### Table of minimum direct gap, ionisation energy, electron affinity and surface energy for films with (100) faces

We calculated the minimum direct gap, ionisation energy, electron affinity and surface energy of 9 films with (100) faces with PBE. The runs were done in VASP 6.6.1. The table shows the results.

| crystal | crystal structure | film | minimum direct gap (eV) | ionisation energy (eV) | electron affinity (eV) | surface energy (J/m²) |
|---|---|---|---|---|---|---|
| HfO2(100) | I4_1/amd | 4.0 Å | 4.4 | 7.1 | 2.892 | 0.879 |
| LaAgSO(100) | P4/nmm | 12.3 Å | 1.1 | 4.0 | 2.888 | 0.774 |
| CdSnO3(100) | C2/m | 11.6 Å | 0.9 | 6.9 | 6.081 | 0.712 |
| RbAlO2(100) | Pna2_1 | 8.5 Å | 2.3 | 3.1 | 0.807 | 0.648 |
| LaSbTe(100) | P4/nmm | 8.8 Å | 0.2 | 4.4 | 4.240 | 0.635 |
| AlGa4Sb5(100) | Imm2 | 4.4 Å | 1.3 | 4.9 | 3.869 | 0.386 |
| HgWTeO6(100) | P-42_1m | 8.0 Å | 2.2 | 7.4 | 5.221 | 0.354 |
| CaPbO2(100) | Pmma | 9.8 Å | 1.3 | 3.4 | 2.089 | 0.286 |
| Cd3Hg2Te4Se(100) | I-4m2 | 9.3 Å | 0.9 | 5.2 | 4.284 | 0.168 |

The ionisation energy ranges from 3.1 eV for RbAlO2(100) to 7.4 eV for HgWTeO6(100). Crystals with a higher ionisation energy mostly have a larger electron affinity. Compare HfO2(100) and LaSbTe(100). HfO2(100) has a higher ionisation energy, 7.1 eV against 4.4 eV. Yet its electron affinity is smaller, 2.892 eV against 4.240 eV.